This table brings together 10 crystals of three elements and their band gaps. The numbers come from revPBE+D3(BJ) calculations run in CP2K 2026.2. All calculations start from crystal structures relaxed with PBE. Keep in mind that the mean atomic mass column is taken from the formula, not from the calculations.

```json
[
  {"crystal": "In5Sb3N2", "structure": "I-4m2", "mean atomic mass (u)": 97, "band gap (eV)": 0.0},
  {"crystal": "In2AsP", "structure": "P-4m2", "mean atomic mass (u)": 84, "band gap (eV)": 0.0},
  {"crystal": "Cd5Se2S3", "structure": "Cm", "mean atomic mass (u)": 82, "band gap (eV)": 0.8},
  {"crystal": "In5AsP4", "structure": "I-4m2", "mean atomic mass (u)": 77, "band gap (eV)": 0.2},
  {"crystal": "Al2GaBr9", "structure": "P-3m1", "mean atomic mass (u)": 70, "band gap (eV)": 0.0},
  {"crystal": "Ga2AsP", "structure": "R3m", "mean atomic mass (u)": 61, "band gap (eV)": 0.7},
  {"crystal": "Mg3Cu3As4", "structure": "P-43m", "mean atomic mass (u)": 56, "band gap (eV)": 0.0},
  {"crystal": "Al2GaP3", "structure": "Cmc2_1", "mean atomic mass (u)": 36, "band gap (eV)": 1.8},
  {"crystal": "Si4SnC5", "structure": "R3m", "mean atomic mass (u)": 29, "band gap (eV)": 1.1},
  {"crystal": "GeC2O6", "structure": "C222", "mean atomic mass (u)": 21, "band gap (eV)": 4.0}
]
```

On the whole, crystals with a higher mean atomic mass have a smaller band gap, though not every pair follows this. Not every crystal fits, though. Cd5Se2S3 has a higher mean atomic mass than Mg3Cu3As4 (82 u against 56 u), yet a larger band gap (0.8 eV against 0.0 eV). Taking the 3 crystals that contain indium on their own, their band gap averages 0.1 eV. For the remaining crystals the mean is 1.2 eV. With revPBE+D3(BJ), calculated band gaps tend to come out smaller than the measured values.